Results on density of states near the Fermi level and change in volume per atom for tin-doped crystals

So far, 16 tin-doped crystals have been calculated with PBEsol in the unnamed plane-wave code, and their density of states near the Fermi level and change in volume per atom are listed in the table.

```json
[
  {"crystal": "BaCu4As2", "crystal structure": "R-3m", "defect": "Sn-doped, cell of 28 atoms", "DOS within 0.4 eV of the Fermi level (states/eV per atom)": 0.315, "change in volume (%)": 2.01},
  {"crystal": "NbAlRu2", "crystal structure": "Heusler", "defect": "Sn-doped, cell of 32 atoms", "DOS within 0.4 eV of the Fermi level (states/eV per atom)": 0.283, "change in volume (%)": 1.10},
  {"crystal": "Sr2Ti2Sb2OF2", "crystal structure": "I4/mmm", "defect": "Sn-doped, cell of 36 atoms", "DOS within 0.4 eV of the Fermi level (states/eV per atom)": 0.344, "change in volume (%)": 0.29},
  {"crystal": "In6Sb2As3P", "crystal structure": "Cm", "defect": "Sn-doped, cell of 24 atoms", "DOS within 0.4 eV of the Fermi level (states/eV per atom)": 0.398, "change in volume (%)": 0.77},
  {"crystal": "MnAlGe", "crystal structure": "P4/nmm", "defect": "Sn-doped, cell of 24 atoms", "DOS within 0.4 eV of the Fermi level (states/eV per atom)": 0.544, "change in volume (%)": 2.16},
  {"crystal": "W4Si5Ge3", "crystal structure": "Amm2", "defect": "Sn-doped, cell of 24 atoms", "DOS within 0.4 eV of the Fermi level (states/eV per atom)": 0.197, "change in volume (%)": 2.01},
  {"crystal": "Si5Ge3C2", "crystal structure": "Cm", "defect": "Sn-doped, cell of 30 atoms", "DOS within 0.4 eV of the Fermi level (states/eV per atom)": 0.145, "change in volume (%)": 1.65},
  {"crystal": "Ti2GaC", "crystal structure": "P6_3/mmc", "defect": "Sn-doped, cell of 32 atoms", "DOS within 0.4 eV of the Fermi level (states/eV per atom)": 0.356, "change in volume (%)": 1.10},
  {"crystal": "GaFe3", "crystal structure": "Cu3Au type", "defect": "Sn-doped, cell of 32 atoms", "DOS within 0.4 eV of the Fermi level (states/eV per atom)": 0.646, "change in volume (%)": 1.79},
  {"crystal": "ZnSiSb2", "crystal structure": "R3m", "defect": "Sn-doped, cell of 52 atoms", "DOS within 0.4 eV of the Fermi level (states/eV per atom)": 0.221, "change in volume (%)": 0.94},
  {"crystal": "MnAl2Si", "crystal structure": "P6_3/mmc", "defect": "Sn-doped, cell of 32 atoms", "DOS within 0.4 eV of the Fermi level (states/eV per atom)": 0.423, "change in volume (%)": 1.52},
  {"crystal": "MoP", "crystal structure": "WC type", "defect": "Sn-doped, cell of 36 atoms", "DOS within 0.4 eV of the Fermi level (states/eV per atom)": 0.435, "change in volume (%)": 2.31},
  {"crystal": "AlPd", "crystal structure": "P2_13", "defect": "Sn-doped, cell of 32 atoms", "DOS within 0.4 eV of the Fermi level (states/eV per atom)": 0.219, "change in volume (%)": 1.64},
  {"crystal": "GaCo", "crystal structure": "CsCl type", "defect": "Sn-doped, cell of 32 atoms", "DOS within 0.4 eV of the Fermi level (states/eV per atom)": 0.610, "change in volume (%)": 2.00},
  {"crystal": "HgGeSb2", "crystal structure": "R3m", "defect": "Sn-doped, cell of 28 atoms", "DOS within 0.4 eV of the Fermi level (states/eV per atom)": 0.333, "change in volume (%)": -0.42},
  {"crystal": "Mg4Ag3Au", "crystal structure": "Im-3m", "defect": "Sn-doped, cell of 32 atoms", "DOS within 0.4 eV of the Fermi level (states/eV per atom)": 0.289, "change in volume (%)": 1.00}
]
```

Across these crystals, change in volume per atom does not follow density of states near the Fermi level in any obvious way.